All entries are calculated values: the bulk modulus, lattice parameter a and maximum zone-centre phonon frequency without LO shift of 13 crystals of space group Pm-3n, computed with PBEsol using VASP 6.6.1.

```
crystal  bulk modulus (GPa)  a (Å)  max. phonon at Γ, no LO shift (cm⁻¹)
OsRe3                397.32  4.889                                 249.7
V3Ir                 260.91  4.730                                 338.8
AlMo3                240.51  4.924                                 353.0
V3Rh                 237.29  4.719                                 327.7
V3Co                 231.43  4.590                                 389.4
Ta3Au                220.90  5.176                                 208.7
Nb3Rh                220.01  5.105                                 285.9
V3Ge                 201.62  4.707                                 278.0
TaNb3                185.45  5.238                                 239.6
V3Sn                 179.36  4.901                                 264.3
Hf3Pt                158.63  5.328                                 206.8
Ti3Sb                129.82  5.154                                 305.5
MgZr3                 85.28  5.597                                 262.0
```

MgZr3 and V3Co mark the two ends of the lattice parameter a range, at 5.597 Å and 4.590 Å respectively. Maximum zone-centre phonon frequency without LO shift and lattice parameter a are negatively correlated in this set: crystals whose maximum zone-centre phonon frequency without LO shift is higher mostly have a smaller lattice parameter a.

AlMo3 and V3Ge run counter to this tendency. With 353.0 cm⁻¹, AlMo3 has a higher maximum zone-centre phonon frequency without LO shift than V3Ge with 278.0 cm⁻¹, but a larger lattice parameter a: 4.924 Å compared with 4.707 Å. In the series V3Co 4.590 Å, V3Rh 4.719 Å, V3Ir 4.730 Å, in which a single element is replaced by those below it in the same group, the lattice parameter a increases at every step. Averaged over the 5 crystals that contain vanadium, the lattice parameter a is 4.729 Å. For the remaining crystals the mean is 5.176 Å.